**Table of outward shift of the neighbours, defect formation energy and density of states near the Fermi level for point defects in crystals that contain hafnium**

This update covers 10 point defects in crystals that contain hafnium, with the outward shift of the neighbours, defect formation energy and density of states near the Fermi level of each calculated with PBE in VASP.

| crystal | crystal structure | defect | mean outward shift of neighbours (Å) | defect formation energy (eV) | DOS within 0.4 eV of the Fermi level (states/eV per atom) |
|---|---|---|---|---|---|
| HfTiTa2Si8 | Pm | Ta vacancy (site 1 of 2), cell of 23 atoms | -0.10 | 1.1 | 0.27 |
| HfTiSi4 | P2/c | Ti-on-Hf antisite, cell of 24 atoms | -0.03 | -0.1 | 0.35 |
| Hf2CN | R-3m | C-on-N antisite, cell of 28 atoms | -0.01 | 1.5 | 0.22 |
| Hf7TiC4N4 | Pmm2 | N-on-C antisite (next to 4 Hf and 2 Ti), cell of 32 atoms | 0.01 | -1.4 | 0.22 |
| Hf4TiN5 | R-3m | N vacancy (site 2 of 3), cell of 29 atoms | 0.03 | 3.2 | 0.36 |
| ZrHfTi2N4 | I-4m2 | N vacancy (next to 2 Hf, 3 Ti and 1 Zr), cell of 31 atoms | 0.05 | 2.9 | 0.43 |
| Zr2HfTiSi8 | Cm | Ti-on-Si antisite (site 3 of 6), cell of 24 atoms | 0.06 | 1.3 | 0.41 |
| ZrHf5N6 | P-3m1 | Hf vacancy (site 2 of 3), cell of 35 atoms | 0.08 | 1.8 | 0.27 |
| Hf2TiN3 | P-3m1 | Hf vacancy (site 1 of 2), cell of 47 atoms | 0.08 | 2.2 | 0.32 |
| ZrHfCN | R3m | Zr vacancy, cell of 27 atoms | 0.11 | 5.1 | 0.17 |

The outward shift of the neighbours is largest for the Zr vacancy in ZrHfCN and smallest for the Ta vacancy in HfTiTa2Si8, with values of 0.11 Å and -0.10 Å. As a rough rule here, the higher the defect formation energy, the larger the outward shift of the neighbours. Compare the N vacancy in Hf4TiN5 with the Hf vacancy in ZrHf5N6. The defect formation energy is higher for the N vacancy in Hf4TiN5 (3.2 eV against 1.8 eV), but the outward shift of the neighbours of the N vacancy in Hf4TiN5 is smaller (0.03 Å against 0.08 Å). For the 4 crystals that contain zirconium, the outward shift of the neighbours comes to 0.07 Å on average, against 0.00 Å for the remaining ones.